## Crystals of space group C2: lattice parameter c and onset of strong absorption

r2SCAN calculations in VASP 6.6.1 supply the lattice parameter c and onset of strong absorption for the 6 crystals of space group C2 of this table.

```
crystal,c (Å),onset of absorption above 10 per μm (eV)
Mo3SiGe5,6.7360,0.9
Mo3Si4Ge2,6.6464,1.2
Ag2HgSnSe2S2,8.3473,1.6
Mg2Ag4GeSnSe8,8.5772,1.9
NaAl2Ag3B2S8,8.0120,3.5
Na3Al2AgB2S8,8.4909,4.2
```

- In most cases, a crystal with a higher onset of strong absorption also has a larger lattice parameter c.
- Mo3Si4Ge2 runs against this: its onset of strong absorption is higher than that of Mo3SiGe5 (1.2 eV against 0.9 eV), yet its lattice parameter c is smaller (6.6464 Å against 6.7360 Å).
- For the 3 crystals that contain sulfur, the mean onset of strong absorption comes to 3.1 eV. For the others it comes to 1.3 eV.